Using LAK as implemented in VASP, we obtain the ionisation energy and minimum direct gap of 12 films that contain germanium, shown in the table. The structures come from a prior relaxation with r2SCAN.

| crystal | crystal structure | film | ionisation energy (eV) | minimum direct gap (eV) |
|---|---|---|---|---|
| CaGaGeH(11-20) | P3m1 | 6.2 Å | 4.230 | 0.7 |
| Ge2BiSbTe5(010) | Cm | 12.1 Å | 4.546 | 0.7 |
| GeSnTeSe(11-20) | R3m | 8.4 Å | 4.866 | 1.1 |
| Ge6TeSe5(010) | Cm | 17.8 Å | 4.909 | 0.9 |
| Ge2SnTe2Se(11-20) | P3m1 | 6.3 Å | 4.964 | 1.0 |
| GeTe(11-20) | R3m | 6.3 Å | 4.973 | 0.8 |
| BaGeO3(001) | P2_12_12_1 | 6.4 Å | 5.505 | 4.3 |
| Li2GeO3(100) | Cmc2_1 | 14.5 Å | 6.571 | 4.6 |
| Li2GePbS4(100) | I-42m | 16.2 Å | 6.615 | 2.4 |
| Al4GeO8(001) | C2/m | 22.7 Å | 6.904 | 3.0 |
| Ge2SnO6(001) | C2/c | 10.6 Å | 7.530 | 2.0 |
| GeO2(100) | rutile | 6.6 Å | 8.925 | 3.3 |

Separating the 5 crystals that contain oxygen from the rest gives mean values of minimum direct gap of 3.4 eV and 1.1 eV, respectively. The minimum direct gap and the ionisation energy follow a common tendency, with a larger minimum direct gap generally going with a higher ionisation energy. BaGeO3(001) departs from this trend: its minimum direct gap is larger than that of Ge2SnO6(001) (4.3 eV against 2.0 eV), yet its ionisation energy is lower (5.505 eV against 7.530 eV). GeSnTeSe(11-20) and GeTe(11-20) form a further counterexample. Although GeSnTeSe(11-20) has the larger minimum direct gap (1.1 eV versus 0.8 eV), it has a lower ionisation energy, with 4.866 eV against 4.973 eV for GeTe(11-20).